Calculations with r2SCAN in VASP 6.6.1 supplied the formation energy and lattice parameter a of the 11 crystals of space group P31m that contain carbon shown in the table. The mean atomic mass is determined by the formula and is independent of the calculations.

```
crystal      mean atomic mass (u)  formation energy (eV/atom)  a (Å)
GePb6C5                    114.66                        1.24   6.69
Si6GeC5                     25.10                       -0.06   5.56
NbV5C3                      42.63                       -0.57   5.07
Hf5NbC3                    113.49                       -0.75   5.62
Ta5NbC3                    114.85                       -0.71   5.40
TaNb5C3N3                   60.29                       -1.00   5.25
Si6Ge5C                     45.31                        0.09   6.51
SiSn5C6                     57.81                        0.55   6.03
Ti5SiC6                     28.29                       -0.58   6.13
Ta5SiC6                     83.74                       -0.36   6.26
Ta2Nb3WC3N3                 75.21                       -0.86   5.20
```

In most pairs of crystals, the one whose lattice parameter a is larger also has the higher formation energy. Take Hf5NbC3 and NbV5C3. The lattice parameter a of Hf5NbC3 is larger, 5.62 Å against 5.07 Å, but its formation energy, -0.75 eV/atom, is lower than that of NbV5C3, -0.57 eV/atom. A mean lattice parameter a of 5.31 Å applies to the 5 crystals that contain niobium, while the rest average 6.20 Å. The lattice parameter a ranges from 5.07 Å for NbV5C3 to 6.69 Å for GePb6C5.